Change in volume per atom and distance to the site's neighbours of point defects in crystals that contain antimony

Below you will find 11 point defects in crystals that contain antimony, each with its change in volume per atom and distance to the site's neighbours as calculated in the unnamed plane-wave code with r2SCAN.

| crystal | crystal structure | defect | change in volume (%) | mean distance to neighbours (Å) |
|---|---|---|---|---|
| RhSb3 | Im-3 | 8.33% Pb | 1.10 | 2.8525 |
| Ga3InSb4 | R3m | Sn-doped, cell of 32 atoms | 2.31 | 2.8472 |
| GaInSb2 | Cm | Hg-doped, cell of 24 atoms | -0.58 | 2.7781 |
| AlGa2Sb3 | C222_1 | 12.5% Mg | 1.22 | 2.7580 |
| Cs3K2AgSb2 | R-3m | Cd-doped, cell of 32 atoms | 1.51 | 2.7282 |
| FeNiSb | R3m | Ag-doped, cell of 24 atoms | 3.11 | 2.6839 |
| Al2SbAs | Cm | 16.7% Ge | 0.95 | 2.6751 |
| Zn2Sn2Sb3As | C2 | Si-doped, cell of 32 atoms | -1.75 | 2.5742 |
| ZnSnSb2 | I-42d | Ge-doped, cell of 32 atoms | -1.51 | 2.5574 |
| GaSb | zinc blende | Be-doped, cell of 32 atoms | -1.81 | 2.4718 |
| Al4SbP3 | R3m | Zn-doped, cell of 32 atoms | -0.62 | 2.3927 |

Of the crystals in the table, Ag-doped FeNiSb has the largest change in volume per atom (3.11 %) and Be-doped GaSb the smallest change in volume per atom (-1.81 %). As a rough guide, the crystals whose distance to the site's neighbours is larger are mostly also the ones whose change in volume per atom is larger. The tendency does not hold for RhSb3 with 8.33% Pb and Ag-doped FeNiSb. Although RhSb3 with 8.33% Pb has a larger distance to the site's neighbours (2.8525 Å against 2.6839 Å), its change in volume per atom (1.10 %) is smaller than that of Ag-doped FeNiSb (3.11 %).